## Effective hole mass, effective electron mass and band gap of crystals that contain aluminium

Listed below are the effective hole mass, effective electron mass and band gap of 6 crystals that contain aluminium. All values were obtained from calculations with revPBE in PySCF 2.15.1. Relaxation of the crystal structures had been carried out with PBE in advance.

```
crystal    structure  hole mass (mₑ)  electron mass (mₑ)  band gap (eV)
ScAl2InN4       P3m1           0.741                0.29           1.71
YAl2InN4        P3m1           0.678                0.22           1.49
Al2GaInP4      P-4m2           0.267                0.20           1.67
AlInP2         P-4m2           0.247                0.16           1.64
Al4SbAs3       P-43m           0.200                0.14           0.85
Al4Sb3As       P-43m           0.173                0.17           0.76
```

As a rule, the crystals with the larger band gap are also those with the larger effective hole mass. This does not hold for Al2GaInP4 and YAl2InN4. The band gap of Al2GaInP4 is larger (1.67 eV against 1.49 eV), but its effective hole mass is smaller (0.267 mₑ against 0.678 mₑ). The smallest band gap is obtained for Al4Sb3As, with 0.76 eV, and the largest for ScAl2InN4, with 1.71 eV.